**Computed Fermi velocity and lattice parameter a for a set of crystals with the hcp structure**

Listed below are 9 crystals with the hcp structure, each with its Fermi velocity and lattice parameter a as calculated with LDA in GPAW 26.7.0.

| crystal | mean Fermi velocity (×10⁵ m/s) | a (Å) |
|---|---|---|
| Ca | 2.94 | 3.769 |
| La | 3.80 | 3.577 |
| Tl | 11.94 | 3.410 |
| Sn | 12.59 | 3.340 |
| In | 13.90 | 3.259 |
| Li | 7.47 | 3.001 |
| Zn | 14.69 | 2.572 |
| V | 3.46 | 2.543 |
| Ni | 2.01 | 2.419 |

With 14.69 ×10⁵ m/s, Zn has the highest Fermi velocity in the table, and Ni has the lowest, at 2.01 ×10⁵ m/s. Across these crystals, the lattice parameter a does not follow the Fermi velocity in any evident way.